## Maximum zone-centre phonon frequency without LO shift, elastic constant C33 and transverse speed of sound for a set of crystals of two elements

For 16 crystals of two elements, we calculated maximum zone-centre phonon frequency without LO shift, elastic constant C33 and transverse speed of sound with SevenNet-0, using SevenNet. The results are given in the following table.

| crystal | max. phonon at Γ, no LO shift (cm⁻¹) | C33 (GPa) | transverse speed of sound (km/s) |
|---|---|---|---|
| Si9Ge (I-4) | 404.80 | 139.5 | 4.199 |
| Si7Sn (P-4m2) | 420.24 | 113.4 | 3.558 |
| Mg3P2 (P-3m1) | 317.59 | 101.2 | 3.545 |
| SnO2 (rutile) | 698.98 | 339.7 | 3.418 |
| Al2Fe5 (R-3m) | 372.62 | 297.6 | 2.825 |
| Co2Ni (CdI2 type) | 269.51 | 297.5 | 2.772 |
| InP (wurtzite) | 312.92 | 87.4 | 2.549 |
| FeNi2 (I4/mmm) | 289.41 | 176.7 | 2.233 |
| FePd (NiAs type) | 235.65 | 403.4 | 2.215 |
| CoCu8 (I4/mmm) | 208.62 | 169.7 | 2.027 |
| Cu3Ir (R-3m) | 203.37 | 233.4 | 1.899 |
| MgAg (P3m1) | 253.30 | 97.3 | 1.757 |
| In2Co3 (P-3m1) | 208.77 | 119.7 | 1.649 |
| Cu4Ag5 (I4/mmm) | 183.64 | 125.7 | 1.608 |
| In2Co (I4/mcm) | 213.21 | 69.3 | 1.499 |
| PdTe (NiAs type) | 101.47 | 116.4 | 0.865 |

There is a general tendency for the maximum zone-centre phonon frequency without LO shift to be higher in crystals whose transverse speed of sound is higher. Against this trend, Cu3Ir has a higher transverse speed of sound than In2Co (1.899 km/s versus 1.499 km/s), and still the maximum zone-centre phonon frequency without LO shift of Cu3Ir is lower: 203.37 cm⁻¹ against 213.21 cm⁻¹. Among these crystals, SnO2 has the highest maximum zone-centre phonon frequency without LO shift (698.98 cm⁻¹), while PdTe has the lowest (101.47 cm⁻¹).